Calculations with HSE06 in the unnamed plane-wave code gave band gaps for 12 crystals of space group C2/m, as tabulated below. Geometries come from an earlier relaxation with r2SCAN. Mean atomic mass is taken from the formula and is not an output of the calculations.

| crystal | mean atomic mass (u) | band gap (eV) |
|---|---|---|
| Al2O3 | 20.4 | 6.6 |
| Sc4Al3N7 | 25.6 | 1.4 |
| TiO2 | 26.6 | 4.4 |
| Sc4Ga3N7 | 34.8 | 1.7 |
| Sc4In3N7 | 44.5 | 2.0 |
| GeSn3O8 | 46.4 | 2.9 |
| GaIn2Ag3S6 | 67.9 | 1.9 |
| CrPb2O5 | 68.3 | 2.7 |
| Cd4PbS5 | 81.7 | 1.4 |
| WP2 | 81.9 | 0.0 |
| MoAs2 | 81.9 | 0.0 |
| HgSn5Se6 | 105.7 | 0.0 |

Down the group, band gap rises at each step: Sc4Al3N7 1.4 eV, Sc4Ga3N7 1.7 eV, Sc4In3N7 2.0 eV. Mean atomic mass and band gap tend to move in opposite directions: where mean atomic mass is higher, band gap is usually smaller.

An exception: CrPb2O5 has a mean atomic mass of 68.3 u against 25.6 u for Sc4Al3N7, so the higher value, but a band gap of 2.7 eV against 1.4 eV, which is larger. Of the crystals, 4 contain oxygen. Their band gap averages 4.2 eV, against 1.1 eV for the remainder.